# Calculated mean nearest-neighbour distance, maximum zone-centre phonon frequency without LO shift and minimum optical phonon frequency for crystals of space group C2/m

The table below lists the mean nearest-neighbour distance, maximum zone-centre phonon frequency without LO shift and minimum optical phonon frequency of 8 crystals of space group C2/m. All values were calculated with rVV10 in the unnamed code.

| crystal | mean nearest-neighbour distance (Å) | max. phonon at Γ, no LO shift (cm⁻¹) | min. optical phonon at Γ (cm⁻¹) |
|---|---|---|---|
| CrBr2 | 2.56 | 256 | 66 |
| HfTeSe | 2.77 | 193 | 52 |
| BiBr | 2.99 | 141 | 24 |
| PS2 | 2.12 | 488 | -216 |
| MnPS3 | 2.17 | 526 | 57 |
| As2S3 | 2.39 | 323 | 57 |
| PaBr3O | 2.55 | 554 | 27 |
| Nb2PdSe2S4 | 2.47 | 357 | 73 |

The maximum zone-centre phonon frequency without LO shift and the mean nearest-neighbour distance tend to move in opposite directions, so a higher maximum zone-centre phonon frequency without LO shift usually comes with a smaller mean nearest-neighbour distance. PaBr3O departs from this tendency: its maximum zone-centre phonon frequency without LO shift is higher than that of PS2 (554 cm⁻¹ against 488 cm⁻¹), yet its mean nearest-neighbour distance is larger (2.55 Å against 2.12 Å). Looking at the mean nearest-neighbour distance, the two ends of the range are BiBr with 2.99 Å and PS2 with 2.12 Å.

In the table of phonon frequencies, a negative value stands for an imaginary frequency. An imaginary frequency means that the structure is not stable in this form.